The values in the table were obtained from PBE calculations in VASP 6.6.1 and cover the volume per atom and density of 12 crystals that contain oxygen. The column for mean atomic mass was filled in from the formulas, not from the calculations.

| crystal | volume per atom (Å³) | mean atomic mass (u) | density (g/cm³) |
|---|---|---|---|
| Bi6O (R-3) | 27.7 | 181 | 10.89 |
| Ho2O (C2/m) | 20.0 | 115 | 9.58 |
| HoZnO2 (P4/mmm) | 13.1 | 66 | 8.32 |
| Sn3PbO4 (I4mm) | 19.7 | 78 | 6.62 |
| TeO (NiAs type) | 18.1 | 72 | 6.59 |
| CdSnO2 (P-6m2) | 17.0 | 66 | 6.41 |
| LaGdO2 (I4/mmm) | 21.9 | 82 | 6.22 |
| SrIn4O3 (Im-3m) | 20.4 | 74 | 6.06 |
| Zn2O (P3m1) | 14.0 | 49 | 5.81 |
| In2Te2O (Cmc2_1) | 33.6 | 100 | 4.95 |
| GaGeO4 (P-6m2) | 12.0 | 34 | 4.75 |
| Na3AlO3 (P4/mmm) | 15.0 | 21 | 2.27 |

The largest volume per atom in the table was found for In2Te2O (33.6 Å³), the smallest volume per atom for GaGeO4 (12.0 Å³). The mean atomic mass and the volume per atom mostly rose together: crystals with a higher mean atomic mass generally showed a larger volume per atom. Ho2O did not follow this tendency. Its mean atomic mass was higher than that of LaGdO2 (115 u against 82 u), yet its volume per atom was smaller, at 20.0 Å³ against 21.9 Å³. PBE usually gives volumes slightly larger than measured, and so densities slightly too low.